## Values of volume per atom, band gap and elastic constant C12 for a set of crystals that contain oxygen

We look at 8 crystals that contain oxygen in this table. The columns hold the volume per atom, band gap and elastic constant C12. Every value was calculated with SIESTA 5.4.2 using PBE+U.

```
crystal	structure	volume per atom (Å³)	band gap (eV)	C12 (GPa)
NiO	R-3m	9.5	2.8	122.31
HfTiPb2O6	Fm-3m	13.6	2.5	101.83
Cu2O	Pn-3m	13.6	0.6	98.00
MgTiO3	cubic perovskite	11.5	1.5	96.55
TiSiO4	F-43m	21.4	4.1	96.35
CdCO3	R-3c	11.9	2.7	94.04
SrHfO3	cubic perovskite	14.2	3.7	73.06
CuPb2BrO2	R-3m	23.2	1.9	45.69
```

For NiO the elastic constant C12 is 122.31 GPa. No crystal in the table goes above that. For CuPb2BrO2 it is 45.69 GPa, and none goes below. The elastic constant C12 and the volume per atom tend to move in opposite directions in this table. A crystal with a higher elastic constant C12 will most often have a smaller volume per atom. A few may break the pattern. Here is a case that breaks the rule. HfTiPb2O6 has an elastic constant C12 of 101.83 GPa, MgTiO3 one of 96.55 GPa. So the elastic constant C12 is higher for HfTiPb2O6. Its volume per atom is 13.6 Å³, though, and that is larger than 11.5 Å³ for MgTiO3. Look at one pair: MgTiO3 and TiSiO4. The elastic constant C12 hardly differs (96.55 GPa, 96.35 GPa). The volume per atom differs a good deal (11.5 Å³, 21.4 Å³).